Calculated values of energy above the bulk, mean nearest-neighbour distance, layer spacing and band gap for sheets that contain palladium

Using Quantum ESPRESSO 7.5, we computed the energy above the bulk, mean nearest-neighbour distance, layer spacing and band gap of 6 sheets that contain palladium at the rev-vdW-DF2 level. The results are listed in the table.

| crystal | form | energy above the bulk (J/m²) | mean nearest-neighbour distance (Å) | layer spacing (Å) | band gap (eV) |
|---|---|---|---|---|---|
| PdBr2 | 3 layers | 0.35 | 2.648 | 5.69 | 0.0 |
| PdPtTeS | 3 layers | 0.68 | 2.486 | 6.34 | 0.0 |
| Pd2TeSe3 | 2 layers | 0.53 | 2.485 | 3.80 | 0.5 |
| Nb2PdS6 | 2 layers | 0.40 | 2.413 | 5.87 | 0.0 |
| PdPtS4 | 2 layers | 0.45 | 2.394 | 4.91 | 0.3 |
| PdS2 | 3 layers | 0.43 | 2.190 | 3.75 | 0.4 |

Among the crystals considered, PdPtTeS has the largest layer spacing (6.34 Å), whereas PdS2 has the smallest layer spacing (3.75 Å). For the majority of entries, a crystal whose layer spacing is larger than that of another has a smaller band gap. Comparing Pd2TeSe3 and PdS2 shows a deviation from this behaviour, since Pd2TeSe3 combines a larger layer spacing (3.80 Å against 3.75 Å) with a band gap that is larger (0.5 eV against 0.4 eV).